## Computed band gaps across crystals that contain phosphorus

For 6 crystals that contain phosphorus, the band gaps were calculated with Hartree-Fock, using VASP 6.6.1, and the results are collected in the table. Structural relaxation was not part of these runs. It had been done before, with r2SCAN. Mean atomic masses were worked out from the formulas and do not depend on the method of calculation.

<table>
<tr><th>crystal</th><th>mean atomic mass (u)</th><th>band gap (eV)</th></tr>
<tr><td>Al5AsP4 (Imm2)</td><td>33</td><td>7.7</td></tr>
<tr><td>Al3AsP2 (I-4m2)</td><td>36</td><td>7.7</td></tr>
<tr><td>Ga5AsP4 (Imm2)</td><td>55</td><td>7.5</td></tr>
<tr><td>Ga3AsP2 (I-4m2)</td><td>58</td><td>7.3</td></tr>
<tr><td>In5AsP4 (Imm2)</td><td>77</td><td>6.6</td></tr>
<tr><td>In3AsP2 (I-4m2)</td><td>80</td><td>6.5</td></tr>
</table>

In most pairs of crystals, the one with the larger band gap has the lower mean atomic mass. For Al5AsP4 7.7 eV, Ga5AsP4 7.5 eV, In5AsP4 6.6 eV, each step down the group brings a decrease in band gap.